Calculated lattice parameter a and density of states near the Fermi level are given for 8 crystals of space group Pm-3m that contain carbon. The calculations were done with rev-vdW-DF2 in CP2K 2026.2. Unlike the other columns, the mean atomic mass is taken from the formula. No calculation is needed for it.

| crystal | a (Å) | DOS within 0.2 eV of the Fermi level (states/eV per atom) | mean atomic mass (u) |
|---|---|---|---|
| Lu3PbC | 4.75 | 0.4 | 148.8 |
| Lu3TlC | 4.74 | 0.1 | 148.3 |
| La3TlC | 5.24 | 0.7 | 126.6 |
| Y3PbC | 4.90 | 0.5 | 97.2 |
| Hf4C3N | 4.60 | 0.2 | 95.5 |
| Sc3PbC | 4.54 | 0.5 | 70.8 |
| Zr4C3N | 4.68 | 0.2 | 51.9 |
| Ti4C3N | 4.30 | 0.2 | 30.2 |

At the top of the range in lattice parameter a stands La3TlC, with 5.24 Å. At the bottom stands Ti4C3N, with 4.30 Å. Crystals with a higher mean atomic mass mostly have a larger lattice parameter a as well. This is a tendency, not a strict rule. Lu3PbC is an exception. Its mean atomic mass is higher than that of La3TlC (148.8 u against 126.6 u). Yet its lattice parameter a, 4.75 Å, is smaller than that of La3TlC, 5.24 Å. Lu3TlC and Y3PbC also go against the tendency. Lu3TlC has the higher mean atomic mass (148.3 u against 97.2 u). Yet its lattice parameter a is smaller than that of Y3PbC: 4.74 Å against 4.90 Å. For Ti4C3N 4.30 Å, Zr4C3N 4.68 Å, Hf4C3N 4.60 Å, a single element moves down its group. The lattice parameter a does not follow a single direction.